### Films that contain ruthenium: mean nearest-neighbour distance, net spin moment per atom and density of states near the Fermi level

Listed are 7 films that contain ruthenium with their mean nearest-neighbour distance, net spin moment per atom and density of states near the Fermi level, all computed at the PBEsol level in VASP.

\begin{tabular}{lrrrrr}
\hline
crystal & crystal structure & film & mean nearest-neighbour distance (Å) & net moment per atom (μB) & DOS within 0.2 eV of the Fermi level (states/eV per atom) \\
\hline
Ru3W3S2O10(100) & – & 10 Å, S at the surface & 1.9711 & 0.1 & 0.4 \\
Al2CoRu2(001) & – & 14 Å, Co at the surface & 2.4998 & 0.5 & 0.8 \\
AlCo2Ru(110) & – & 8 Å, Ru at the surface & 2.4449 & 0.7 & 1.1 \\
Fe9Pt5Ru6(111) & – & 11 Å, Ru at the surface & 2.5307 & 1.1 & 1.4 \\
Co4Rh3Ru2(001) & – & 12 Å, Ru at the surface & 2.4962 & 0.8 & 1.5 \\
AlCo2Ru2(001) & – & 7 Å, Co at the surface & 2.5065 & 1.1 & 1.6 \\
FeRu(001) & Fd-3m & 5.5 Å & 2.4564 & 1.1 & 1.6 \\
\hline
\end{tabular}

Where the density of states near the Fermi level is higher, the net spin moment per atom is mostly larger as well. Against this, Co4Rh3Ru2(001) has a higher density of states near the Fermi level than Fe9Pt5Ru6(111) (1.5 states/eV per atom against 1.4 states/eV per atom) but a smaller net spin moment per atom (0.8 μB against 1.1 μB).